Calculations with r2SCAN in VASP 6.6.1 gave the Debye temperature and longitudinal speed of sound shown here. The table contains 10 crystals of space group P4/mmm. The mean atomic mass is not a result of the calculations. It follows from the formula.

```
crystal   elastic Debye temperature (K)  mean atomic mass (u)  longitudinal speed of sound (km/s)
Li2IBr                            238.0                    55                                3.49
NiIrSi4                           388.2                    61                                6.00
BaSrCl4                           218.2                    61                                4.02
KLaHf2O6                          504.3                    63                                6.46
MgCd                              175.7                    68                                3.42
ZrHfC2                            617.0                    73                                7.14
BaTaPO2                           438.6                    76                                5.93
VIr                               408.2                   122                                5.63
CrIr                              492.4                   122                                6.13
AgPt                              220.8                   151                                3.85
```

Among these crystals, the Debye temperature is highest for ZrHfC2 (617.0 K). It is lowest for MgCd (175.7 K). The longitudinal speed of sound and the Debye temperature tend to rise together. Where the longitudinal speed of sound is higher, the Debye temperature is mostly higher too. Against the trend, the Debye temperature of BaSrCl4 is lower than that of Li2IBr, at 218.2 K against 238.0 K. This holds although the longitudinal speed of sound of BaSrCl4 is higher, at 4.02 km/s against 3.49 km/s.